Calculated with PBE in GPAW, the distance to the site's neighbours, maximum gap near the Fermi level and change in volume per atom of 9 point defects in crystals that contain magnesium are collected in the table below.

| crystal | crystal structure | defect | mean distance to neighbours (Å) | max. gap near the Fermi level (eV) | change in volume (%) |
|---|---|---|---|---|---|
| Mg2ZnCd3Te6 | C222 | 16.7% Sb | 2.773 | 1.0 | -0.248 |
| MgZnSe2 | R-3m | Li-doped, cell of 28 atoms | 2.765 | 0.7 | 0.087 |
| MgCd5Te3S3 | Pm | 20% Al | 2.606 | 0.7 | 0.283 |
| MgZn5S6 | P3m1 | P-doped, cell of 36 atoms | 2.446 | 1.7 | 0.468 |
| Mg3Cd3Te5Se | P3m1 | 16.7% In | 2.971 | 0.5 | 1.557 |
| Mg5ZnSe6 | Cmmm | 8.33% Br | 2.895 | 0.8 | 1.827 |
| Mg4TiN4 | P-43m | 25% C | 2.236 | 1.1 | 4.139 |
| MgZnO2 | P4/mmm | Bi-doped, +3% biaxial strain in the (001) plane, cell of 32 atoms | 2.336 | 1.1 | 4.380 |
| Mg2SiGeN4 | Pc | S-doped, cell of 32 atoms | 2.326 | 2.4 | 4.429 |

At 2.4 eV, the maximum gap near the Fermi level of S-doped Mg2SiGeN4 is the largest in the set. That of Mg3Cd3Te5Se with 16.7% In, 0.5 eV, is the smallest. Where the maximum gap near the Fermi level is larger, the distance to the site's neighbours is usually smaller. With a maximum gap near the Fermi level of 1.0 eV, Mg2ZnCd3Te6 with 16.7% Sb exceeds MgCd5Te3S3 with 20% Al (0.7 eV) in this respect, yet the distance to the site's neighbours of Mg2ZnCd3Te6 with 16.7% Sb, 2.773 Å, is larger than that of MgCd5Te3S3 with 20% Al, 2.606 Å. Averaged over the 3 crystals that contain selenium, the maximum gap near the Fermi level comes to 0.7 eV. For the others the mean is 1.3 eV.